## Properties of crystals that contain aluminium: density, mean nearest-neighbour distance and band gap

Calculations with PBE in CP2K supplied the density, mean nearest-neighbour distance and band gap shown below for 8 crystals that contain aluminium. The column of mean atomic mass is fixed by the formula of each crystal and is not a computed result.

| crystal | structure | density (g/cm³) | mean nearest-neighbour distance (Å) | band gap (eV) | mean atomic mass (u) |
|---|---|---|---|---|---|
| Al2Ga3Sb4As | Cm | 4.738 | 2.622 | 0.283 | 82.51 |
| AlGa3Sb3As | Cm | 4.886 | 2.602 | 0.000 | 84.54 |
| AlNiCu2 | P2/m | 7.191 | 2.525 | 0.000 | 53.19 |
| Al5Co2Cu | Pm | 4.929 | 2.474 | 0.000 | 39.54 |
| LuAlP2 | P3m1 | 4.374 | 2.455 | 1.636 | 65.97 |
| Al2Ga3P5 | Cm | 3.314 | 2.383 | 1.705 | 41.80 |
| GaAl3N4 | R-3m | 4.897 | 2.051 | 2.840 | 25.84 |
| InAlN2 | P-4m2 | 5.337 | 1.995 | 1.047 | 42.45 |

Al5Co2Cu and LuAlP2 have almost the same mean nearest-neighbour distance (2.474 Å and 2.455 Å), but their band gaps differ clearly: 0.000 eV against 1.636 eV. On the whole, the band gap is smaller where the mean nearest-neighbour distance is larger. Compared with AlNiCu2, Al2Ga3Sb4As has the larger mean nearest-neighbour distance (2.622 Å against 2.525 Å) and yet the larger band gap (0.283 eV against 0.000 eV).